## Computed ionisation energy, surface energy, electron affinity and minimum direct gap of films with (11-20) faces

Here is a table of 9 films with (11-20) faces with their ionisation energy, surface energy, electron affinity and minimum direct gap, all calculated with PBEsol in Quantum ESPRESSO 7.5.

```
crystal           crystal structure   film  ionisation energy (eV)  surface energy (J/m²)  electron affinity (eV)  minimum direct gap (eV)
ScZnInO4(11-20)                 R3m  6.8 Å                     5.5                  1.097                    3.63                    1.865
Mg2AsI(11-20)                  P3m1  4.1 Å                     5.1                  0.403                    3.77                    1.860
Ga2AsP(11-20)                   R3m  3.9 Å                     5.4                  0.614                    3.76                    1.853
Al4GaP5(11-20)                  R3m  3.9 Å                     5.9                  0.789                    3.86                    2.222
MgZnO2(11-20)                   R3m  4.9 Å                     5.5                  1.248                    3.43                    2.260
Ga3AlN4(11-20)                 P3m1  4.7 Å                     5.6                  2.083                    4.12                    1.457
Zn3CdO4(11-20)                 P3m1  8.2 Å                     5.9                  0.846                    4.94                    0.953
InAlN2(11-20)                   R3m  8.3 Å                     5.2                  1.575                    4.36                    0.868
MgZn3HgS5(11-20)                R3m  3.9 Å                     6.0                  0.347                    3.59                    2.397
```

Looking at the electron affinity, the range runs from 3.43 eV for MgZnO2(11-20) up to 4.94 eV for Zn3CdO4(11-20). In most cases, a crystal whose electron affinity is larger has a minimum direct gap that is smaller. Al4GaP5(11-20) and Ga2AsP(11-20) are a case where the trend breaks. Although Al4GaP5(11-20) has the larger electron affinity, at 3.86 eV versus 3.76 eV, its minimum direct gap is larger, at 2.222 eV versus 1.853 eV. Among the crystals, 3 contain magnesium. Their average electron affinity is 3.60 eV, against 4.11 eV for the rest of the table.